## On the maximum gap near the Fermi level and maximum atomic spin moment of point defects in crystals that contain nitrogen

The table below lists the maximum gap near the Fermi level and maximum atomic spin moment of 8 point defects in crystals that contain nitrogen, all calculated at the PBE+D3(BJ) level with CP2K. Structural relaxation had been carried out in advance with PBE.

| crystal | crystal structure | defect | max. gap near the Fermi level (eV) | max. spin moment of an atom (μB) |
|---|---|---|---|---|
| Si3Ge3N8 | P31c | Sb-doped, cell of 28 atoms | 1.3 | 0.43 |
| Al2GaN3 | Cmc2_1 | N-on-Al antisite (site 2 of 2), cell of 24 atoms | 0.6 | 0.00 |
| GaN | wurtzite | Ga interstitial, cell of 37 atoms | 0.9 | 0.28 |
| Mg4Si3SnN8 | C2 | Mg vacancy (site 3 of 3), cell of 31 atoms | 1.9 | 0.49 |
| SiGe5N8 | Pm | N vacancy (site 1 of 8), cell of 27 atoms | 1.1 | 0.32 |
| AlB2N3 | Cmc2_1 | N interstitial, cell of 49 atoms | 3.0 | 0.70 |
| Ga3AlN4 | P-43m | Al vacancy, cell of 31 atoms | 1.3 | 0.69 |
| Si3N4 | P6_3/m | C-doped, cell of 28 atoms | 2.3 | 0.83 |

The maximum gap near the Fermi level and the maximum atomic spin moment broadly rise together: where the one is larger, the other is usually larger as well. Compare the Mg vacancy in Mg4Si3SnN8 with the Al vacancy in Ga3AlN4. With 1.9 eV against 1.3 eV, the Mg vacancy in Mg4Si3SnN8 has a larger maximum gap near the Fermi level, yet its maximum atomic spin moment of 0.49 μB is smaller than the 0.69 μB of the Al vacancy in Ga3AlN4. The maximum gap near the Fermi level ranges from 0.6 eV for the N-on-Al antisite in Al2GaN3 to 3.0 eV for the N interstitial in AlB2N3. For the other crystals the mean maximum gap near the Fermi level is 1.9 eV, while for the 3 that contain gallium it is 0.9 eV.